All values in the table are calculated. They cover the maximum atomic spin moment and maximum gap near the Fermi level of 8 point defects in crystals that contain hafnium and come from HSE06 runs in VASP. Relaxation of the structures had been done with PBEsol ahead of these runs.

| crystal | crystal structure | defect | max. spin moment of an atom (μB) | max. gap near the Fermi level (eV) |
|---|---|---|---|---|
| Mg2HfSiAs4 | I-4 | In-doped, cell of 32 atoms | 0.11 | 1.206 |
| HfTi3O8 | Cmmm | O vacancy (site 3 of 3), cell of 23 atoms | 0.34 | 3.169 |
| HfO2 | P4_2/nmc | Gd-doped, cell of 24 atoms | 6.82 | 6.042 |
| HfSiC2 | P3m1 | Al-doped, cell of 32 atoms | 0.20 | 0.990 |
| HfSnO4 | Cmmm | Hf vacancy, cell of 23 atoms | 0.74 | 2.884 |
| Hf3TiO8 | I-42m | H interstitial, cell of 25 atoms | 0.85 | 3.614 |
| Hf2SiGeO8 | I-4 | Hf vacancy (site 1 of 2), cell of 23 atoms | 0.37 | 4.436 |
| HfS2 | – | S vacancy, sheet, cell of 35 atoms | 0.00 | 1.979 |

At the top end, Gd-doped HfO2 reaches a maximum gap near the Fermi level of 6.042 eV, and at the bottom end Al-doped HfSiC2 has 0.990 eV. In most cases a crystal with a larger maximum atomic spin moment also has a larger maximum gap near the Fermi level. Compare Al-doped HfSiC2 and the S vacancy in HfS2: 0.20 μB against 0.00 μB for the maximum atomic spin moment, but 0.990 eV against 1.979 eV for the maximum gap near the Fermi level, so the maximum gap near the Fermi level of Al-doped HfSiC2 is smaller despite its larger maximum atomic spin moment. Averaged over the 5 crystals that contain oxygen, the maximum gap near the Fermi level is 4.029 eV. For the others it is 1.392 eV.